Table of mean nearest-neighbour distance, lattice parameter b and band gap for crystals of space group Fmm2 that contain platinum

The calculations covered 6 crystals of space group Fmm2 that contain platinum. They were done in the unnamed code with r2SCAN. The table records the mean nearest-neighbour distance, lattice parameter b and band gap for each.

| crystal | mean nearest-neighbour distance (Å) | b (Å) | band gap (eV) |
|---|---|---|---|
| Li2Cd2Pd3Pt9 | 2.7253 | 7.91 | 0.0 |
| VPdPt | 2.6751 | 7.57 | 0.0 |
| Cs2PtI3F3 | 2.4998 | 11.35 | 0.7 |
| Cs2PtBr3F3 | 2.4683 | 10.68 | 1.8 |
| Cs2PtCl3F3 | 2.3983 | 10.36 | 2.4 |
| Cs2PtH3F3 | 2.0695 | 9.29 | 3.0 |

We saw a tendency in the table. Where the band gap was larger, the mean nearest-neighbour distance was mostly smaller. The series Cs2PtCl3F3 2.4 eV, Cs2PtBr3F3 1.8 eV, Cs2PtI3F3 0.7 eV replaced one element by the next in its group. Each step lowered the band gap.